Table contents: density, band gap and mean nearest-neighbour distance of 15 crystals of space group R-3m, from r2SCAN calculations performed with VASP.

```
crystal      density (g/cm³)  band gap (eV)  mean nearest-neighbour distance (Å)
Cs2ZrZn3F12              4.2           4.32                                 2.11
Cs4CdNi3F12              5.2           2.98                                 2.24
K4ZnAs2                  2.4           1.13                                 2.91
Zr4WSi5                  6.1           0.00                                 2.64
Sn2SeS                   5.6           0.00                                 2.94
Cd2TeS                   6.6           0.00                                 2.85
K3NaCrCl6                2.1           0.00                                 2.70
Hf3Ge3N8                 8.8           0.00                                 1.97
Li4NiRu3O8               5.9           0.00                                 2.07
MgAl3Si8                 2.6           0.00                                 2.50
Zr7Co6                   7.9           0.00                                 2.63
Hf3Nb2C5                10.9           0.00                                 2.27
ZnSnO2                   7.2           0.00                                 2.29
Lu2Zn17                  8.4           0.00                                 2.58
ZrAl2B6                  4.2           0.00                                 1.99
```

The mean nearest-neighbour distance of Sn2SeS, 2.94 Å, is the maximum of the set. The minimum, 1.97 Å, belongs to Hf3Ge3N8. The data give no consistent trend linking density to mean nearest-neighbour distance.